# Comparison of point defects in crystals that contain bismuth by change in volume per atom and maximum gap near the Fermi level

For 11 point defects in crystals that contain bismuth, the change in volume per atom and maximum gap near the Fermi level given below were calculated with r2SCAN+D3(BJ) in the unnamed plane-wave code.

\begin{tabular}{lrrrr}
\hline
crystal & crystal structure & defect & change in volume (\%) & max. gap near the Fermi level (eV) \\
\hline
La3Au3Bi4 & I-43d & Cd-doped, cell of 40 atoms & 0.719 & 0.504 \\
SrBi2O6 & P-31m & Se-doped, cell of 27 atoms & 4.349 & 0.778 \\
Bi2O3 & P31c & 12.5\% Cd & -2.071 & 2.126 \\
BiTeF & P6\_3mc & I-doped, cell of 24 atoms & 0.353 & 1.215 \\
Bi3SbTe6 & R3m & 11.1\% Sn & -0.654 & 0.423 \\
Bi3SbTe5Se & R3m & I-doped, cell of 40 atoms & 2.101 & 0.500 \\
GaBiTeO6 & P312 & Zn-doped, cell of 54 atoms & -0.307 & 2.792 \\
Bi3Sb3Te5Se4 & P1 & P-doped, cell of 30 atoms & -1.741 & 0.421 \\
Bi2S2O & P4/nmm & 12.5\% P & 0.139 & 0.888 \\
Bi2Sb4Te9 & Cm & Br-doped, cell of 30 atoms & 0.378 & 0.257 \\
Ag2BiO3 & Pc & Hg-doped, cell of 24 atoms & 2.530 & 0.664 \\
\hline
\end{tabular}

No consistent trend links the change in volume per atom to the maximum gap near the Fermi level here. Among these crystals, the change in volume per atom is largest for Se-doped SrBi2O6 (4.349 %) and smallest for Bi2O3 with 12.5% Cd (-2.071 %).